Computed mean nearest-neighbour distance and minimum direct gap of sheets that contain iodine

The table below lists the mean nearest-neighbour distance and minimum direct gap of 15 sheets that contain iodine. All values were calculated with r2SCAN+D3(BJ) in GPAW 26.7.0.

| crystal | form | mean nearest-neighbour distance (Å) | minimum direct gap (eV) |
|---|---|---|---|
| Ag2IBr | turned 180°, I over a hollow | 2.78 | 1.658 |
| HgI2 | 3 layers | 2.84 | 1.794 |
| MgI2 | single layer | 2.93 | 4.784 |
| Mg3ICl5 | single layer | 2.55 | 5.864 |
| ZnI2 | 2 layers | 2.62 | 3.141 |
| LiAuI4 | single layer | 2.70 | 1.113 |
| CuI | turned 180°, I over a hollow | 2.59 | 2.332 |
| BiTeI | 4 layers | 3.12 | 0.741 |
| CdI2 | 2 layers | 3.00 | 2.990 |
| SnPbI6 | 2 layers | 2.93 | 1.124 |
| PbI2 | single layer | 3.25 | 3.293 |
| SbI3 | 2 layers | 3.02 | 2.412 |
| GeI2 | single layer | 3.01 | 2.796 |
| SbAsI3Cl3 | single layer | 2.50 | 3.200 |
| CaI2 | single layer | 3.14 | 4.940 |

In the present set, the minimum direct gap offers no clear indication of the mean nearest-neighbour distance. Of all the entries, Mg3ICl5 shows the largest minimum direct gap (5.864 eV), while BiTeI shows the smallest minimum direct gap (0.741 eV).